Using CP2K 2026.2 with PBE, minimum direct gap and ionisation energy were computed for 15 films that contain arsenic, and these values make up the table below. These values were computed on structures relaxed beforehand with PBEsol.

\begin{tabular}{lrrrr}
\hline
crystal & crystal structure & film & minimum direct gap (eV) & ionisation energy (eV) \\
\hline
LiAsSe2(110) & C2/m & 16.2 Å & 0.28 & 4.993 \\
In3SbAs2(110) & – & 13 Å, Sb at the surface & 0.34 & 4.434 \\
Al3AsN2(11-20) & P3m1 & 4.9 Å & 0.59 & 4.522 \\
GaIn4As4P(010) & Imm2 & 6.3 Å & 0.64 & 4.731 \\
BaZn2AsP(101) & – & 8 Å, P at the surface & 0.81 & 4.437 \\
GaInAsN(11-20) & P3m1 & 5.6 Å & 0.82 & 5.073 \\
In2AsP(11-20) & R3m & 6.3 Å & 0.84 & 5.094 \\
Al6Sb3As2P(010) & Cm & 18.7 Å & 0.94 & 4.818 \\
ZnGeAs2(11-20) & R3m & 4.0 Å & 1.14 & 5.375 \\
Al4AsP3(010) & Cm & 9.8 Å & 1.15 & 5.593 \\
In3AsP2(11-20) & P3m1 & 8.4 Å & 1.17 & 5.156 \\
AlIn2Sb2As(100) & Imm2 & 4.4 Å & 1.32 & 4.920 \\
GaInSbAs(11-20) & R3m & 4.3 Å & 1.53 & 4.856 \\
AlGa2AsP2(010) & Imm2 & 3.9 Å & 1.90 & 5.574 \\
CdAs2O6(11-20) & P-31m & 4.9 Å & 2.32 & 7.626 \\
\hline
\end{tabular}

At the top of the range stands CdAs2O6(11-20), with a minimum direct gap of 2.32 eV. At the bottom stands LiAsSe2(110), with 0.28 eV. If the rows are compared pairwise, the one with the larger minimum direct gap usually also has the higher ionisation energy.

BaZn2AsP(101) runs against this trend. Its minimum direct gap is larger than that of LiAsSe2(110) (0.81 eV against 0.28 eV), yet its ionisation energy is lower (4.437 eV against 4.993 eV). GaInSbAs(11-20) and In2AsP(11-20) do not follow the tendency either. Here GaInSbAs(11-20) has the larger minimum direct gap, at 1.53 eV against 0.84 eV for In2AsP(11-20), while its ionisation energy is lower, with 4.856 eV against 5.094 eV.